For 18 films with (001) faces, the net spin moment per atom and density of states near the Fermi level are given in the following table. The values were obtained from calculations with PBE in FLEUR. For the relaxation of the crystal structures, which was done before these calculations, PBEsol had been used.

| crystal | crystal structure | film | net moment per atom (μB) | DOS within 0.2 eV of the Fermi level (states/eV per atom) |
|---|---|---|---|---|
| Co3Cu2(001) | – | 9 Å, Cu at the surface | 1.0 | 1.0 |
| Mn2AlGaGe2(001) | – | 12 Å, Ga at the surface | 0.7 | 0.5 |
| Fe(001) | fcc | 3.4 Å | 2.6 | 0.9 |
| MnCo3(001) | – | 8 Å, Mn at the surface | 1.9 | 1.2 |
| MnAu2(001) | I4/mmm | 13.0 Å | 1.4 | 0.5 |
| MgMn2AlGe2(001) | – | 12 Å, Mg at the surface | 0.6 | 0.4 |
| TiAl2Ru2(001) | – | 14 Å, Ti at the surface | 0.1 | 0.6 |
| FeCo3(001) | – | 8 Å, Fe at the surface | 1.9 | 1.1 |
| Sm2Y(001) | – | 8 Å, Sm at the surface | 4.5 | 5.7 |
| CoCu2(001) | I4/mmm | 5.5 Å | 0.5 | 0.9 |
| Ni(001) | – | 10 Å, Ni at the surface | 0.7 | 1.6 |
| CoCu(001) | – | 7 Å, Co at the surface | 0.9 | 1.2 |
| CoIr(001) | – | 9 Å, Ir at the surface | 0.8 | 1.7 |
| MgFe2O3(001) | I4/mmm | 19.3 Å | 1.3 | 0.5 |
| CoPd(001) | – | 9 Å, Pd at the surface | 1.1 | 1.2 |
| Ni2Cu(001) | – | 10 Å, Cu at the surface | 0.3 | 1.2 |
| Co3Ru2(001) | – | 9 Å, Ru at the surface | 0.9 | 1.4 |
| MnAlGe(001) | – | 12 Å, Al at the surface | 0.7 | 0.5 |

A clear link between net spin moment per atom and density of states near the Fermi level is not apparent in this set of crystals. Of all crystals in the table, Sm2Y(001) has the largest net spin moment per atom, 4.5 μB, while TiAl2Ru2(001) has the smallest net spin moment per atom, 0.1 μB.